## Calculated bulk modulus and minimum optical phonon frequency for crystals of space group P-4m2

AM05 calculations with SIESTA were performed for 8 crystals of space group P-4m2, and the resulting bulk modulus and minimum optical phonon frequency are given in the table.

```
crystal     bulk modulus (GPa)  min. optical phonon at Γ (cm⁻¹)
GaBN2                      261                              339
YGaN2                      131                              159
Al2SbP                      65                               95
Ga2SbP                      61                               69
KMgScN2                     50                               55
In2SbP                      49                               49
Rb3K3Ag2O2                  18                               37
NaLiHgTe2                   33                               30
```

In most cases, the minimum optical phonon frequency is higher where the bulk modulus is higher. An exception is provided by NaLiHgTe2 and Rb3K3Ag2O2: NaLiHgTe2 has the higher bulk modulus (33 GPa against 18 GPa), yet its minimum optical phonon frequency is lower (30 cm⁻¹ against 37 cm⁻¹). In the series Al2SbP 65 GPa, Ga2SbP 61 GPa, In2SbP 49 GPa, where a single element is replaced by the next member down its group, the bulk modulus decreases at every step.

Calculations of this kind do not indicate whether all of the listed crystals can be prepared, and some have been proposed only in theory.